### Results for point defects in crystals that contain antimony: distance to the site's neighbours and change in volume per atom

In this experiment the distance to the site's neighbours and change in volume per atom of 10 point defects in crystals that contain antimony were computed with r2SCAN, and the unnamed code was used for all runs. The table collects the results.

\begin{tabular}{lrrrr}
\hline
crystal & crystal structure & defect & mean distance to neighbours (Å) & change in volume (\%) \\
\hline
AlGa2Sb3 & C222\_1 & 25\% Mg & 2.773 & 2.493 \\
Ga3Sb2As & Cmc2\_1 & 16.7\% Si & 2.568 & 0.134 \\
Al4SbP3 & Cm & Si-doped, cell of 32 atoms & 2.413 & 0.612 \\
AuSbTe & C2/c & P-doped, cell of 36 atoms & 3.081 & -1.581 \\
Ga4SbAsP2 & R3m & Te-doped, cell of 32 atoms & 2.693 & 2.708 \\
AlGaIn2Sb4 & P3m1 & Mg-doped, −2.4\% biaxial strain in the (0001) plane, cell of 32 atoms & 2.735 & 0.245 \\
Ga3InSb2As2 & P3m1 & Mg-doped, +1.6\% biaxial strain in the (0001) plane, cell of 32 atoms & 2.700 & 0.545 \\
Al2SbAs & P3m1 & 4.17\% Zn & 2.504 & -0.320 \\
Ga2In2Sb3As & Cm & Ti-doped, cell of 32 atoms & 2.706 & 0.641 \\
InSb & zinc blende & Pt-doped, cell of 32 atoms & 2.585 & -1.940 \\
\hline
\end{tabular}

Between the distance to the site's neighbours and the change in volume per atom, no consistent trend can be seen here. In the change in volume per atom column, the top value is found for Te-doped Ga4SbAsP2 and the bottom value for Pt-doped InSb, 2.708 % and -1.940 % respectively. Averaged over the 6 crystals that contain gallium, the change in volume per atom is 1.128 %, and over the remaining ones it is -0.807 %.